## Crystals of space group Cmmm that contain oxygen: maximum atomic spin moments

For 13 crystals of space group Cmmm that contain oxygen, maximum atomic spin moments were computed with r2SCAN, using GPAW, and are collected below. Mean atomic mass comes from the chemical formula, not from the calculations.

| crystal | max. spin moment of an atom (μB) | mean atomic mass (u) |
|---|---|---|
| NbVO4 | 1.7 | 35 |
| Nb3VO8 | 2.1 | 38 |
| V3WO8 | 1.6 | 39 |
| VSnO4 | 1.0 | 39 |
| Nb3MoO8 | 2.0 | 42 |
| SrNi2O3 | 0.4 | 42 |
| VCdO3 | 1.1 | 42 |
| La3Al2FeO9 | 4.1 | 45 |
| BaMn3O4 | 4.0 | 46 |
| HfVO4 | 1.0 | 49 |
| Sr4WMoO8 | 1.9 | 54 |
| Ta2NiO6 | 1.7 | 57 |
| Ni2PbO3 | 0.6 | 62 |

For this set, maximum atomic spin moment shows no obvious dependence on mean atomic mass. The largest maximum atomic spin moment in the table belongs to La3Al2FeO9 (4.1 μB), the smallest maximum atomic spin moment to SrNi2O3 (0.4 μB). Averaged over the 3 crystals that contain nickel, the maximum atomic spin moment is 0.9 μB. The remaining crystals average 2.0 μB.